Band gap and effective hole mass of crystals of space group Pm

The band gap and effective hole mass shown below were computed for 10 crystals of space group Pm using r2SCAN in VASP 6.6.1. All calculations start from crystal structures that were first relaxed with r2SCAN+rVV10. The mean atomic mass simply reflects the formula of each crystal and is not a calculated result.

```
crystal       mean atomic mass (u)  band gap (eV)  hole mass (mₑ)
Ge3PbS4                      69.17           1.08           1.205
W4TeSe4S3                   106.25           1.05           0.879
W4Te3Se4S                   122.18           1.00           1.028
Ge3PbSe4                     92.62           0.94           0.483
W2TeSe2S                    114.21           0.91           0.893
Pb4Bi4Te5Se5                149.87           0.87           0.272
Ge3SnTeSe3                   87.64           0.75           0.391
CdSn5S6                      74.86           0.73           0.337
Ge4TeSeSO                    68.14           0.61           0.426
Ge3PbTe4                    116.94           0.30           0.218
```

In terms of band gap, the table spans from Ge3PbTe4, at 0.30 eV, up to Ge3PbS4, at 1.08 eV. On the whole, the band gap is larger where the effective hole mass is larger, although the trend is not strict. Among the departures from this tendency is Ge4TeSeSO. Its effective hole mass of 0.426 mₑ exceeds the 0.272 mₑ of Pb4Bi4Te5Se5, whereas its band gap (0.61 eV) is smaller than the 0.87 eV found for Pb4Bi4Te5Se5.